Below you'll find 10 crystals of 5 elements with their band gaps. These are calculated values. The method was WC, run in Quantum ESPRESSO. The crystal structures had been relaxed beforehand with PBEsol, a different method from the one used here. Mean atomic mass needs no calculation here. The formula alone gives it.

| crystal | structure | band gap (eV) | mean atomic mass (u) |
|---|---|---|---|
| ZnHg3TeSe2S | Pm | 0.0 | 123.09 |
| Zn2Hg2Sb2BrCl | P3m1 | 0.0 | 111.35 |
| PdPtIr2Si2Ge2 | Pm | 0.0 | 110.92 |
| BaSrZrHfO6 | P4mm | 3.4 | 59.07 |
| SrZrTiPbO6 | P4mm | 1.8 | 52.99 |
| Na4Zn4SiSe2C | I4mm | 0.9 | 45.96 |
| HfSiGeSnO8 | Imm2 | 1.9 | 43.83 |
| ZrSiGeSnO8 | Pm | 1.8 | 36.55 |
| Sc2GaInSi4O14 | C2 | 3.9 | 27.76 |
| Na2BH4ClO4 | P4/nmm | 4.7 | 13.36 |

Crystals with a larger band gap mostly have a lower mean atomic mass. It is a tendency, not a strict rule. Compare BaSrZrHfO6 with ZrSiGeSnO8. BaSrZrHfO6 has the larger band gap of the two, 3.4 eV against 1.8 eV. Its mean atomic mass is still higher, 59.07 u against 36.55 u. The 6 crystals that contain oxygen have a mean band gap of 2.9 eV. The others average 0.2 eV.